**Defect formation energy and gap between filled and empty levels of point defects in crystals that contain tellurium**

We consider 10 point defects in crystals that contain tellurium. Their defect formation energy and gap between filled and empty levels were calculated at the PBE level with GPAW 26.7.0 and are listed in the table.

<table>
<tr><th>crystal</th><th>crystal structure</th><th>defect</th><th>defect formation energy (eV)</th><th>gap between filled and empty levels (eV)</th></tr>
<tr><td>GaCuTe2</td><td>I-42d</td><td>Te interstitial, cell of 33 atoms</td><td>2.261</td><td>0.273</td></tr>
<tr><td>Sb2TeSe2</td><td>–</td><td>Sb vacancy (next to 6 Se), sheet, cell of 34 atoms</td><td>1.693</td><td>0.000</td></tr>
<tr><td>Bi3SbTe3S3</td><td>–</td><td>S vacancy (next to 4 Bi and 2 Sb), sheet, cell of 19 atoms</td><td>1.573</td><td>0.582</td></tr>
<tr><td>HfTeSe</td><td>–</td><td>Te vacancy, sheet, cell of 35 atoms</td><td>2.186</td><td>0.000</td></tr>
<tr><td>GaTe</td><td>–</td><td>Ga-on-Te antisite, sheet, cell of 36 atoms</td><td>2.827</td><td>0.000</td></tr>
<tr><td>InBi2SbTe6</td><td>–</td><td>Te vacancy (next to 2 Bi and 1 In), sheet, cell of 19 atoms</td><td>1.145</td><td>0.222</td></tr>
<tr><td>ZnCdTe2</td><td>P3m1</td><td>Te interstitial, cell of 37 atoms</td><td>1.507</td><td>0.466</td></tr>
<tr><td>Zn3TeSeS</td><td>P3m1</td><td>Te vacancy, cell of 23 atoms</td><td>2.651</td><td>0.870</td></tr>
<tr><td>Bi3SbTe6</td><td>–</td><td>Te-on-Bi antisite (site 2 of 3), sheet, cell of 20 atoms</td><td>1.270</td><td>0.000</td></tr>
<tr><td>Ge4SnTe4S</td><td>Cm</td><td>Ge vacancy (next to 3 Te), cell of 29 atoms</td><td>0.415</td><td>0.000</td></tr>
</table>

The data give no clear sign that the defect formation energy depends on the gap between filled and empty levels. The 3 crystals that contain sulfur have a mean gap between filled and empty levels of 0.484 eV, the others one of 0.137 eV.

All defects considered here are neutral. Their energies refer to atoms exchanged with the pure elements.